# On the mean nearest-neighbour distance and formation energy of crystals that contain aluminium

Calculated values of the mean nearest-neighbour distance and formation energy are given below for 11 crystals that contain aluminium. They were obtained with rSCAN, using VASP.

```
crystal    structure  mean nearest-neighbour distance (Å)  formation energy (eV/atom)
KAlSiO4         P31c                                1.823                     -3.0772
KAlGeO4         P31c                                1.914                     -2.4942
Ti2AlN           R3m                                2.260                     -1.3026
Al2InAs2N      I-4m2                                2.255                     -0.4953
Al10WMo         P312                                2.733                     -0.2306
Al2NiRh      Heusler                                2.539                     -0.8648
AlSbAsN          R3m                                2.168                      0.3477
AlInSbAs        P3m1                                2.564                     -0.3456
ScAlO3           R3c                                1.908                     -3.6014
Mg2AlTl        F-43m                                3.075                      0.1649
Al3Sb2As        Cmcm                                2.700                     -0.0887
```

Of all entries, the mean nearest-neighbour distance of Mg2AlTl is the largest, with 3.075 Å. The mean nearest-neighbour distance of KAlSiO4 is the smallest, with 1.823 Å. A tendency is seen for the formation energy to increase with the mean nearest-neighbour distance: crystals with a larger mean nearest-neighbour distance mostly show a higher formation energy. An exception is provided by AlInSbAs and AlSbAsN. The mean nearest-neighbour distance is larger for AlInSbAs, at 2.564 Å compared with 2.168 Å, yet the formation energy of AlInSbAs is lower, at -0.3456 eV/atom compared with 0.3477 eV/atom.